### Computed work function and density of states near the Fermi level for films with (001) faces that contain rhodium

Here we compare 7 films with (001) faces that contain rhodium by their work function and density of states near the Fermi level. Every value comes from an r2SCAN calculation in VASP 6.6.1. We take the structures as relaxed with PBEsol and do not relax them again.

| crystal | crystal structure | film | work function (eV) | DOS within 0.2 eV of the Fermi level (states/eV per atom) |
|---|---|---|---|---|
| Pt2Rh3(001) | – | 9 Å, Pt at the surface | 5.6 | 1.46 |
| Rh(001) | – | 9 Å, Rh at the surface | 5.1 | 1.44 |
| RhRu2(001) | Cmcm | 4.3 Å | 5.1 | 1.35 |
| CoRh(001) | C2/m | 4.3 Å | 4.7 | 1.02 |
| RhGe(001) | Pnma | 6.5 Å | 4.7 | 0.46 |
| Al4CuRh(001) | – | 13 Å, Rh at the surface | 4.5 | 0.38 |
| Li4RhH4(001) | I4/m | 6.0 Å | 3.1 | 0.13 |

Crystals with a larger work function mostly have a higher density of states near the Fermi level as well. Between Li4RhH4(001), at 3.1 eV, and Pt2Rh3(001), at 5.6 eV, lie the work functions of all the other crystals.